## Fermi velocity and mean nearest-neighbour distance of crystals of two elements

Here, 12 crystals of two elements are listed with their Fermi velocity and mean nearest-neighbour distance. Each value was computed with r2SCAN in VASP.

| crystal | mean Fermi velocity (×10⁵ m/s) | mean nearest-neighbour distance (Å) |
|---|---|---|
| LaTe (wurtzite) | 1.6 | 3.102 |
| HfTa (P-3m1) | 3.2 | 3.027 |
| GaPt3 (Cu3Au type) | 3.5 | 2.765 |
| MnFe (WC type) | 3.5 | 2.407 |
| BaSb2 (P6/mmm) | 4.6 | 3.261 |
| Pt2Si (antifluorite) | 5.3 | 2.468 |
| IrPb (R-3m) | 5.7 | 2.825 |
| PtB (P6_3/mmc) | 6.3 | 1.980 |
| GaIr (R-3m) | 6.6 | 2.615 |
| WMo2 (I4/mmm) | 7.4 | 2.737 |
| CuBi (NiAs type) | 9.1 | 2.705 |
| NaIn2 (I4/mmm) | 9.4 | 3.259 |

BaSb2 has a mean nearest-neighbour distance of 3.261 Å. This is the largest mean nearest-neighbour distance in the table. PtB has the smallest mean nearest-neighbour distance, at 1.980 Å. In this table, the Fermi velocity and the mean nearest-neighbour distance are not clearly related.